# Point defects in crystals that contain cadmium: change in volume per atom, maximum gap near the Fermi level and distance to the site's neighbours

The table lists the change in volume per atom, maximum gap near the Fermi level and distance to the site's neighbours of 6 point defects in crystals that contain cadmium. All values were calculated with r2SCAN+D4 in the unnamed code.

```
crystal    crystal structure                      defect  change in volume (%)  max. gap near the Fermi level (eV)  mean distance to neighbours (Å)
Zn3CdTe4                  Pm                    8.33% Al                   1.2                               1.466                             2.66
CdCN2                   R-3m                      25% Ga                  −4.2                               1.177                             2.24
MgZnCd2S4                 Pm                    12.5% Cl                   1.9                               1.828                             2.63
CdHgS2                   R3m  Li-doped, cell of 28 atoms                  −2.1                               0.947                             2.41
CdP2                  Pna2_1  Tl-doped, cell of 24 atoms                   1.9                               1.036                             2.74
ZnCdSi2P4                I-4  Sb-doped, cell of 40 atoms                   2.1                               0.630                             2.67
```

The change in volume per atom and the distance to the site's neighbours tend to rise together. A crystal with a larger change in volume per atom usually has a larger distance to the site's neighbours too. Compare MgZnCd2S4 with 12.5% Cl with Zn3CdTe4 with 8.33% Al. The change in volume per atom is larger for MgZnCd2S4 with 12.5% Cl (1.9 %) than for Zn3CdTe4 with 8.33% Al (1.2 %). But the distance to the site's neighbours of MgZnCd2S4 with 12.5% Cl (2.63 Å) is smaller than that of Zn3CdTe4 with 8.33% Al (2.66 Å). In the table, the change in volume per atom ranges from −4.2 % for CdCN2 with 25% Ga to 2.1 % for Sb-doped ZnCdSi2P4. So Sb-doped ZnCdSi2P4 has the largest change in volume per atom and CdCN2 with 25% Ga the smallest change in volume per atom. Of the crystals in the table, 3 contain zinc. On average, their change in volume per atom is 1.7 %. For the remaining ones it is −1.5 %.